Below are the maximum zone-centre phonon frequency without LO shift and minimum optical phonon frequency of 13 crystals that contain scandium. All values were calculated with PET-OMAD-S using UPET 0.3.1.

| crystal | structure | max. phonon at Γ, no LO shift (cm⁻¹) | min. optical phonon at Γ (cm⁻¹) |
|---|---|---|---|
| ScNbB4 | P6/mmm | 785.8 | 234.34 |
| ScAl3C3 | P6_3/mmc | 778.9 | 83.66 |
| ScNbC2 | R-3m | 687.8 | 203.50 |
| ScGa2N3 | P3m1 | 682.1 | 101.37 |
| ScGa2In3N6 | P3m1 | 656.1 | 46.63 |
| Y3Sc2AlN6 | P3m1 | 635.8 | 86.49 |
| Sc2Pb2P2C | P-6m2 | 439.9 | 41.58 |
| ScPb2SbS6 | Fm-3m | 420.8 | −169.38 |
| ScAsS2 | C2/c | 350.5 | −148.90 |
| MgScGe | P6_3/mmc | 323.4 | 81.39 |
| ScNbGa4 | F222 | 253.0 | 34.10 |
| MgScTe2I | P2/m | 226.4 | −133.15 |
| LaSc2 | cubic Laves | 148.0 | −134.76 |

None of the other crystals reaches the maximum zone-centre phonon frequency without LO shift of ScNbB4, which is 785.8 cm⁻¹, and none goes below that of LaSc2, which is 148.0 cm⁻¹. As a rough rule here, the higher the maximum zone-centre phonon frequency without LO shift, the higher the minimum optical phonon frequency.

Compare ScPb2SbS6 with ScNbGa4. The maximum zone-centre phonon frequency without LO shift is higher for ScPb2SbS6 (420.8 cm⁻¹ against 253.0 cm⁻¹), but the minimum optical phonon frequency of ScPb2SbS6 is lower (−169.38 cm⁻¹ against 34.10 cm⁻¹). The mean maximum zone-centre phonon frequency without LO shift is 658.0 cm⁻¹ among the 3 crystals that contain nitrogen and 441.4 cm⁻¹ among those that don't. Where the table gives a negative frequency, the frequency is really imaginary, so that structure is not stable in the form shown.